We calculated minimum optical phonon frequency, maximum zone-centre phonon frequency without LO shift and mean nearest-neighbour distance for 8 crystals that contain antimony with PBE, using the unnamed plane-wave code, and put the results in the table below.

| crystal | structure | min. optical phonon at Γ (cm⁻¹) | max. phonon at Γ, no LO shift (cm⁻¹) | mean nearest-neighbour distance (Å) |
|---|---|---|---|---|
| Sr4AlSbO8 | C2/m | 95.64 | 741.29 | 2.1199 |
| SrSb2O6 | P-31m | 115.96 | 621.18 | 2.0845 |
| ScSbTeS2 | Imm2 | -68.30 | 323.90 | 2.6483 |
| In6Sb3As2P | P31m | 34.76 | 281.99 | 2.6931 |
| CoSb3 | Im-3 | 76.15 | 258.16 | 2.5419 |
| Ga3InSb4 | R3m | 30.13 | 202.67 | 2.7094 |
| BaMnBiSb | I4/mmm | 14.80 | 189.40 | 3.0934 |
| GaIn3Sb4 | Cm | 29.40 | 185.05 | 2.7860 |

Maximum zone-centre phonon frequency without LO shift and mean nearest-neighbour distance mostly pull in opposite directions in this table. One exception is Sr4AlSbO8 against SrSb2O6: Sr4AlSbO8 has the higher maximum zone-centre phonon frequency without LO shift (741.29 cm⁻¹ versus 621.18 cm⁻¹), but its mean nearest-neighbour distance is larger, 2.1199 Å versus 2.0845 Å. The range of mean nearest-neighbour distance runs from 2.0845 Å for SrSb2O6 up to 3.0934 Å for BaMnBiSb.

In this table, a negative phonon frequency is how an imaginary frequency gets written down. If you see one, the structure isn't stable in this form.